For 14 crystals that contain lithium, the volume per atom, maximum zone-centre phonon frequency without LO shift and band gap were calculated with LDA, using the unnamed code, and are summarised in the table. The densities here are likely slightly too high, since LDA usually gives volumes slightly smaller than measured. Some of the crystals considered exist only on paper. Calculations of this kind do not settle whether all of them can be made.

```
crystal    structure  volume per atom (Å³)  max. phonon at Γ, no LO shift (cm⁻¹)  band gap (eV)
LiTlSO        P4/nmm                  15.1                                   526          0.000
LiNiCu2       P4/mmm                  10.5                                   472          0.000
LiFeSeS         P3m1                  17.1                                   459          0.000
LiHf2         I4/mmm                  19.5                                   382          0.000
LiAg7          Fm-3m                  15.7                                   296          0.000
LiZn          P4/mmm                  13.1                                   375          0.000
LiAg2           P2/m                  15.0                                   380          0.000
LiBiSO        P4/nmm                  15.6                                   504          1.488
LiInO2      P6_3/mmc                  13.0                                   927          1.947
Li8SnO6       P6_3cm                   9.3                                   723          2.520
LiGaO2      P6_3/mmc                  10.4                                   965          2.909
Li2TaSbO6       C2/m                  11.4                                   785          3.371
Li2TaNbO6         C2                  11.4                                   775          3.696
LiScO2      P6_3/mmc                  11.9                                   947          3.871
```

A general tendency is seen: as the band gap becomes larger, the maximum zone-centre phonon frequency without LO shift mostly becomes higher too. The tendency does not hold for Li2TaNbO6 compared with LiInO2. With band gap values of 3.696 eV and 1.947 eV, their maximum zone-centre phonon frequencies without LO shift are 775 cm⁻¹ and 927 cm⁻¹, so the maximum zone-centre phonon frequency without LO shift of Li2TaNbO6 is lower. Among the 8 crystals that contain oxygen, the maximum zone-centre phonon frequency without LO shift averages 769 cm⁻¹, against 394 cm⁻¹ among the others. The maximum zone-centre phonon frequency without LO shift is highest for LiGaO2, with 965 cm⁻¹, and lowest for LiAg7, with 296 cm⁻¹.